The density and volume per atom of crystals of two elements

Calculations with MS2, performed in VASP 6.6.1, provide the density and volume per atom of 13 crystals of two elements, which are shown in the table. The column for mean atomic mass comes from the chemical formula alone and not from the calculations.

| crystal | density (g/cm³) | volume per atom (Å³) | mean atomic mass (u) |
|---|---|---|---|
| KCl (rock salt) | 1.99 | 31.2 | 37.3 |
| BP (zinc blende) | 3.00 | 11.6 | 20.9 |
| BAs (zinc blende) | 5.22 | 13.6 | 42.9 |
| CdTe (zinc blende) | 5.77 | 34.6 | 120.0 |
| CuO (wurtzite) | 5.98 | 11.0 | 39.8 |
| InTe (rock salt) | 6.89 | 29.2 | 121.2 |
| CuO (CsCl type) | 7.61 | 8.7 | 39.8 |
| SnO2 (fluorite) | 7.72 | 10.8 | 50.2 |
| MnZn (WC type) | 8.19 | 12.2 | 60.2 |
| Mn3Sb (Cu3Au type) | 8.92 | 13.3 | 71.6 |
| PbSe (CsCl type) | 9.25 | 25.7 | 143.1 |
| InPd (CsCl type) | 10.72 | 17.1 | 110.6 |
| PtTe (NiAs type) | 12.65 | 21.2 | 161.3 |

The density ranges from 1.99 g/cm³ for KCl to 12.65 g/cm³ for PtTe. A higher density usually goes together with a higher mean atomic mass in this table. Not every pair follows this rule. With 7.72 g/cm³ against 5.77 g/cm³, SnO2 has a higher density than CdTe, but its mean atomic mass is lower: 50.2 u compared with 120.0 u. The lower density of CdTe compared with SnO2 comes from the space its atoms occupy. The volume per atom is 34.6 Å³ for CdTe and 10.8 Å³ for SnO2, which outweighs the heavier atoms of CdTe. The mean density is 4.66 g/cm³ among the 3 crystals that have the zinc-blende structure and 7.99 g/cm³ among those that do not.